# Crystals that contain iron: degree of spin polarisation near the Fermi level, net spin moment per atom and formation energy

This entry covers 11 crystals that contain iron. Their degree of spin polarisation near the Fermi level, net spin moment per atom and formation energy were calculated with PBEsol, using VASP 6.6.1.

```
crystal     structure  degree of spin polarisation (%)  net moment per atom (μB)  formation energy (eV/atom)
Fe2Co5Ni3        P3m1                             54.2                      1.43                        0.04
FePt3            C2/m                             22.7                      0.94                       −0.12
MnFe3Co2       P4/mmm                              0.6                      1.98                        0.03
Fe2Ni3Ru3        Pmmm                              1.2                      0.77                        0.10
Fe2Ni4PdIr       Pmmm                             31.2                      1.17                        0.00
Mn3Fe3Si2       P-6m2                             11.8                      0.99                       −0.30
Fe4Co3Ni       P4/mmm                             71.7                      2.09                        0.01
Fe2CoNi4Pt       Pmmm                             46.6                      1.28                       −0.11
MnFe2Co2         Fmm2                              7.0                      1.89                        0.07
Fe2CoNi5       P4/mmm                             52.4                      1.27                       −0.07
CdFeCoPb         P4mm                             63.9                      0.86                        0.52
```

Of all entries, CdFeCoPb shows the highest formation energy (0.52 eV/atom). The lowest formation energy belongs to Mn3Fe3Si2 (−0.30 eV/atom). No clear link between formation energy and degree of spin polarisation near the Fermi level appears here.